## Crystals that contain cadmium: Young's modulus, band gap and longitudinal speed of sound

This table holds calculated values of the Young's modulus, band gap and longitudinal speed of sound for 11 crystals that contain cadmium. All calculations used PBE and were run in VASP.

\begin{tabular}{lrrr}
\hline
crystal & Young's modulus (GPa) & band gap (eV) & longitudinal speed of sound (km/s) \\
\hline
Cd3Hg2Te4Se (I-4m2) & 35.44 & 0.000 & 2.94 \\
CdHg2Te3 (P3m1) & 34.27 & 0.000 & 2.76 \\
CdHg3Te3S (Pmm2) & 34.91 & 0.000 & 2.81 \\
Mg2Cd2Te3Se (R3m) & 35.17 & 0.717 & 3.45 \\
Mg4CdSe5 (R3m) & 42.92 & 1.633 & 4.27 \\
ZnCdTe2 (Pmc2\_1) & 43.92 & 0.756 & 3.35 \\
ZnCdSe2 (P-4m2) & 52.65 & 0.692 & 3.82 \\
Cd2Pt (antifluorite) & 42.12 & 0.000 & 3.12 \\
GaCd2Ni3 (P4/mmm) & 113.51 & 0.000 & 4.43 \\
Cd2SnSe3 (P-3m1) & 64.94 & 0.000 & 3.74 \\
ZnCdO2 (P-4m2) & 74.81 & 0.000 & 4.92 \\
\hline
\end{tabular}

ZnCdO2 has the highest longitudinal speed of sound in the table, 4.92 km/s, and CdHg2Te3 the lowest, 2.76 km/s. The Young's modulus and the longitudinal speed of sound broadly follow each other in this table: where one is higher, the other is mostly higher. An example that does not fit is Cd2Pt, whose Young's modulus (42.12 GPa) is higher than that of Mg2Cd2Te3Se (35.17 GPa), although its longitudinal speed of sound (3.12 km/s) is lower than that of Mg2Cd2Te3Se (3.45 km/s). The tendency also fails for Cd2SnSe3 and Mg4CdSe5. Although the Young's modulus of Cd2SnSe3 (64.94 GPa) is higher than that of Mg4CdSe5 (42.92 GPa), the longitudinal speed of sound of Cd2SnSe3 (3.74 km/s) is lower than that of Mg4CdSe5 (4.27 km/s). Compare Mg4CdSe5 (Young's modulus 42.92 GPa, longitudinal speed of sound 4.27 km/s) with Cd2Pt (Young's modulus 42.12 GPa, longitudinal speed of sound 3.12 km/s): close in the first, clearly apart in the second.